The table gives the band gaps calculated for 6 crystals of space group Cmmm that contain oxygen. The calculations were performed with VASP at the optB86b-vdW level. All calculations were performed on geometries previously relaxed with r2SCAN. The values of the mean atomic mass follow from the formula of each crystal and are not computed quantities.

| crystal | band gap (eV) | mean atomic mass (u) |
|---|---|---|
| V3WO8 | 0.0 | 39 |
| BaSrO4 | 2.6 | 48 |
| Nb3WO8 | 0.0 | 49 |
| BaZn3O4 | 0.3 | 50 |
| Ba3HfTi2O9 | 2.1 | 55 |
| Ta3WO8 | 0.0 | 71 |

Within this set, the mean atomic mass and the band gap appear to be unrelated.